# Calculated mean nearest-neighbour distance and band gap of films that contain aluminium

Below are 12 films that contain aluminium with their mean nearest-neighbour distance and band gap. Every value comes from an r2SCAN calculation in VASP.

| crystal | crystal structure | film | mean nearest-neighbour distance (Å) | band gap (eV) |
|---|---|---|---|---|
| ScAl3N4(11-20) | P3m1 | 8.0 Å | 1.87 | 2.9 |
| AlGa2N3(100) | Cmc2_1 | 9.5 Å | 1.88 | 2.7 |
| Al2Se3(010) | Cc | 13.4 Å | 2.35 | 2.4 |
| AlInO3(11-20) | R3m | 11.4 Å | 1.89 | 2.2 |
| InAlN2(010) | Pna2_1 | 10.0 Å | 1.91 | 1.6 |
| AlGaPN(11-20) | P3m1 | 7.0 Å | 1.98 | 1.6 |
| AlInAs2(11-20) | R3m | 8.4 Å | 2.48 | 1.6 |
| AlGa2InP4(010) | Cm | 5.9 Å | 2.35 | 1.5 |
| Al5Ni(001) | P2/m | 13.1 Å | 2.57 | 0.0 |
| AlRu(110) | CsCl type | 16.8 Å | 2.57 | 0.0 |
| AlCuAg(100) | I4mm | 7.8 Å | 2.55 | 0.0 |
| AlAg3(100) | Pmmn | 9.2 Å | 2.82 | 0.0 |

As a rule, though not without exceptions, a larger band gap goes with a smaller mean nearest-neighbour distance in this table. Compare Al2Se3(010) with InAlN2(010): a larger band gap for Al2Se3(010) (2.4 eV against 1.6 eV) comes with a larger mean nearest-neighbour distance (2.35 Å against 1.91 Å). Of all entries, AlAg3(100) shows the largest mean nearest-neighbour distance and ScAl3N4(11-20) the smallest mean nearest-neighbour distance.